We calculated the minimum direct gap and effective hole mass of 13 crystals of three elements with LDA, using GPAW 26.7.0. The results are listed below. The geometries used here come from earlier relaxations with PBEsol. The column for mean atomic mass comes from the formula, not from the calculations.

| crystal | mean atomic mass (u) | minimum direct gap (eV) | hole mass (mₑ) |
|---|---|---|---|
| ZnPbSe2 (P3m1) | 107.6 | 1.24 | 0.428 |
| Ga2HgSe2 (C2/m) | 99.6 | 0.91 | 0.211 |
| Sr5As3H (P6_3/mcm) | 73.8 | 0.57 | 0.206 |
| Cs2TeCl6 (Fm-3m) | 67.3 | 2.70 | 2.020 |
| MgZnSe2 (Cm) | 61.9 | 1.64 | 0.348 |
| TaSbO5 (Pmmm) | 54.7 | 1.28 | 1.426 |
| Al8SbAs7 (Pm) | 53.9 | 1.12 | 0.277 |
| Al8As5P3 (Pm) | 42.7 | 1.26 | 0.279 |
| AlGa5N6 (Cm) | 38.3 | 2.25 | 0.423 |
| MgZn3O4 (P3m1) | 35.6 | 1.15 | 0.633 |
| LiNbO3 (R3c) | 29.6 | 3.47 | 1.840 |
| TiSiO4 (Pmmm) | 23.3 | 1.20 | 2.000 |
| CaHF (half-Heusler) | 20.0 | 4.81 | 2.141 |

Crystals with a larger effective hole mass mostly have a larger minimum direct gap as well. The tendency does not hold for TiSiO4 and AlGa5N6. Although TiSiO4 has a larger effective hole mass (2.000 mₑ against 0.423 mₑ), its minimum direct gap of 1.20 eV is smaller than the 2.25 eV of AlGa5N6. MgZn3O4 is another exception: it has the larger effective hole mass (0.633 mₑ against 0.348 mₑ for MgZnSe2), yet its minimum direct gap is smaller (1.15 eV against 1.64 eV). The minimum direct gap is largest for CaHF, at 4.81 eV, and smallest for Sr5As3H, at 0.57 eV. For the 3 entries that contain arsenic, the mean minimum direct gap comes to 0.98 eV. The other entries average 2.06 eV.